# Minimum direct gaps for a set of crystals of space group R-3

For 17 crystals of space group R-3, we calculated minimum direct gaps with GLLB-SC, using GPAW 26.7.0. The results are given in the following table. Structural relaxation had been done separately, with PBEsol, prior to the calculations reported here. The mean atomic mass listed in the table is not a calculated result. It follows directly from the chemical formula.

```
crystal,minimum direct gap (eV),mean atomic mass (u)
CdGeO3,3.6,47
LiAsF6,8.7,24
ScGaO3,7.5,33
Li8HfO6,9.0,22
Al2O3,9.5,20
Al3GaO6,7.8,25
KSbO3,5.8,42
SiGe3O8,3.5,31
CaCdC2O6,7.1,27
CsAsF6,9.1,40
Ga2O3,5.2,37
CdPdF6,3.4,42
CdSnO3,3.0,56
MgSnB2O6,6.8,26
SiSn3O8,3.4,43
LiNbO3,6.6,30
Li2NbBiO6,3.3,41
```

The largest minimum direct gap in the table belongs to Al2O3, at 9.5 eV, and the smallest to CdSnO3, at 3.0 eV. The mean atomic mass and the minimum direct gap tend to move in opposite directions: a higher mean atomic mass usually comes with a smaller minimum direct gap. Against this trend, CsAsF6 has a higher mean atomic mass than MgSnB2O6 (40 u versus 26 u), and still the minimum direct gap of CsAsF6 is larger: 9.1 eV against 6.8 eV. If the table is split into the 4 crystals that contain cadmium and the remainder, the mean minimum direct gap is 4.3 eV in the first group and 6.6 eV in the second.